# Computed substitution energy, distance to the site's neighbours and gap between filled and empty levels across point defects in crystals that contain nitrogen

For this screening we calculated the substitution energy, distance to the site's neighbours and gap between filled and empty levels of 6 point defects in crystals that contain nitrogen using WC as implemented in SIESTA, and the results are collected in the table.

```
crystal  crystal structure                                                             defect  substitution energy (eV)  mean distance to neighbours (Å)  gap between filled and empty levels (eV)
ZrBrN                    –                                   P-doped, sheet, cell of 24 atoms                     3.437                           2.5083                                     1.166
NaCNO                  R3m                                          P-doped, cell of 32 atoms                     2.383                           1.6060                                     3.418
InN            zinc blende                                          C-doped, cell of 32 atoms                     3.448                           2.1755                                     0.000
GaN            zinc blende                                         Sb-doped, cell of 32 atoms                     4.685                           2.2444                                     0.734
H4NF                P6_3mc                                         Si-doped, cell of 36 atoms                     6.991                           1.5765                                     0.000
Sr2NCl                R-3m  C-doped, +1% biaxial strain in the (0001) plane, cell of 28 atoms                     4.312                           2.6842                                     0.183
```

There is a general tendency for a larger gap between filled and empty levels to come with a lower substitution energy, with some exceptions. Not every crystal fits, though. Sb-doped GaN has a gap between filled and empty levels of 0.734 eV against 0.000 eV for C-doped InN, but its substitution energy, at 4.685 eV, is higher than the 3.448 eV of C-doped InN.

Defect energies are for neutral defects, with atoms exchanged with the pure elements.